For 8 molybdenum vacancies in crystals that contain molybdenum, the table gives the outward shift of the neighbours and maximum shift of a host atom as calculated with r2SCAN+D3(BJ) in the unnamed plane-wave code.

| crystal | crystal structure | defect | mean outward shift of neighbours (Å) | max. shift of a host atom (Å) |
|---|---|---|---|---|
| MoSe2 | P6_3/mmc | Mo vacancy, cell of 23 atoms | -0.038 | 0.038 |
| MoSeS | P-6m2 | Mo vacancy (next to 6 Se), cell of 23 atoms | -0.067 | 0.067 |
| WMo3Se6S2 | Cm | Mo vacancy (site 3 of 3), cell of 23 atoms | 0.016 | 0.519 |
| WMoSe2S2 | Pm | Mo vacancy (site 2 of 2), cell of 23 atoms | 0.013 | 0.471 |
| W2Mo2Se3S5 | P3m1 | Mo vacancy (site 2 of 2), cell of 35 atoms | 0.028 | 0.185 |
| ReMo3Se2S6 | Cm | Mo vacancy (site 2 of 3), cell of 23 atoms | -0.021 | 0.502 |
| Nb3Mo13 | Pm-3m | Mo vacancy (site 4 of 4), cell of 31 atoms | -0.036 | 0.087 |
| MoTe2 | P2_1/m | Mo vacancy (site 1 of 2), cell of 23 atoms | 0.060 | 0.795 |

On the whole, a larger maximum shift of a host atom goes with a larger outward shift of the neighbours. The Mo vacancy in ReMo3Se2S6 and the Mo vacancy in W2Mo2Se3S5 go against this tendency: the Mo vacancy in ReMo3Se2S6 has the larger maximum shift of a host atom of the two (0.502 Å against 0.185 Å), yet its outward shift of the neighbours, -0.021 Å, is smaller than that of the Mo vacancy in W2Mo2Se3S5, 0.028 Å. With 0.795 Å, the Mo vacancy in MoTe2 has the largest maximum shift of a host atom of all, while the maximum shift of a host atom of the Mo vacancy in MoSe2, 0.038 Å, is the smallest in the table.